# Density and longitudinal speed of sound computed for a set of crystals of four elements

The table lists 9 crystals of four elements with their density and longitudinal speed of sound. We calculated these values with PET-OMat-S, using UPET. We list the mean atomic mass for reference. It derives from the formula, not from the calculations.

<table>
<tr><th>crystal</th><th>mean atomic mass (u)</th><th>density (g/cm³)</th><th>longitudinal speed of sound (km/s)</th></tr>
<tr><td>NiCu3Pt2Ir3 (P31m)</td><td>135.1</td><td>16.4</td><td>4.601</td></tr>
<tr><td>Fe5Co2PdPt2 (P4/mmm)</td><td>89.4</td><td>11.4</td><td>4.985</td></tr>
<tr><td>TaMnAlCo (F-43m)</td><td>80.5</td><td>10.2</td><td>6.052</td></tr>
<tr><td>CoNi2Cu4Ir (Pc)</td><td>77.8</td><td>10.9</td><td>4.930</td></tr>
<tr><td>TiVCo4Sn2 (P4/nmm)</td><td>71.5</td><td>8.6</td><td>5.635</td></tr>
<tr><td>Ca3Ag3AsP2 (P3)</td><td>64.5</td><td>5.2</td><td>4.719</td></tr>
<tr><td>MgMnW2O8 (P-1)</td><td>47.9</td><td>6.7</td><td>5.610</td></tr>
<tr><td>Al6Co2Ni3Cu (Cm)</td><td>43.3</td><td>5.9</td><td>6.394</td></tr>
<tr><td>Sc4GaInN6 (Pmmn)</td><td>37.4</td><td>5.4</td><td>7.921</td></tr>
</table>

Among these crystals, the longitudinal speed of sound is highest for Sc4GaInN6 (7.921 km/s). It is lowest for NiCu3Pt2Ir3 (4.601 km/s). A higher mean atomic mass usually goes with a lower longitudinal speed of sound in this set. TaMnAlCo and Ca3Ag3AsP2 run against this trend. TaMnAlCo has the higher mean atomic mass (80.5 u against 64.5 u). Yet its longitudinal speed of sound is higher (6.052 km/s against 4.719 km/s).